Calculated Poisson's ratio, maximum zone-centre phonon frequency without LO shift and transverse speed of sound of crystals of space group P4/mmm that contain oxygen

All the values in the table below come from calculations, not measurements: PET-OMat-S in UPET 0.3.1 was used to work out the Poisson's ratio, maximum zone-centre phonon frequency without LO shift and transverse speed of sound of 15 crystals of space group P4/mmm that contain oxygen.

```
crystal    Poisson's ratio  max. phonon at Γ, no LO shift (cm⁻¹)  transverse speed of sound (km/s)
TiTaPb2O6           0.3073                                607.73                             2.858
SrLaFe2O5           0.3102                                504.26                             2.965
SrLuFe2O5           0.2875                                589.68                             2.982
K3VBi2O9            0.1451                                619.18                             3.492
K3TaBi2O9           0.1870                                672.13                             3.525
SrRuNO2             0.2969                                567.80                             3.549
BaCaMn2O6           0.2611                                529.43                             3.561
Ba2NbFeO6           0.2394                                658.87                             3.767
Sr2MnFeO6           0.2184                                528.90                             3.996
La2AlGaO6           0.2500                                664.78                             4.026
La2AlFeO6           0.1682                                680.34                             4.032
K2HfMoO6            0.2239                                729.13                             4.220
K2ZrMoO6            0.2289                                727.38                             4.580
K2TiMoO6            0.2160                                714.23                             4.961
MoTeO6              0.2023                                890.90                             5.269
```

As a rule, crystals with a higher transverse speed of sound also have a higher maximum zone-centre phonon frequency without LO shift, though there are exceptions. Not every pair follows this. The maximum zone-centre phonon frequency without LO shift of Sr2MnFeO6 (528.90 cm⁻¹) is lower than that of K3VBi2O9 (619.18 cm⁻¹), even though Sr2MnFeO6 has a higher transverse speed of sound, 3.996 km/s against 3.492 km/s.

If we pick out the 4 crystals that contain molybdenum, their average maximum zone-centre phonon frequency without LO shift is 765.41 cm⁻¹. For the others, it is 602.10 cm⁻¹. The highest maximum zone-centre phonon frequency without LO shift in this table is that of MoTeO6, 890.90 cm⁻¹, while the lowest is that of SrLaFe2O5, 504.26 cm⁻¹. The series K2TiMoO6 714.23 cm⁻¹, K2ZrMoO6 727.38 cm⁻¹, K2HfMoO6 729.13 cm⁻¹ changes just one element, going down a group of the periodic table. At each step, the maximum zone-centre phonon frequency without LO shift increases.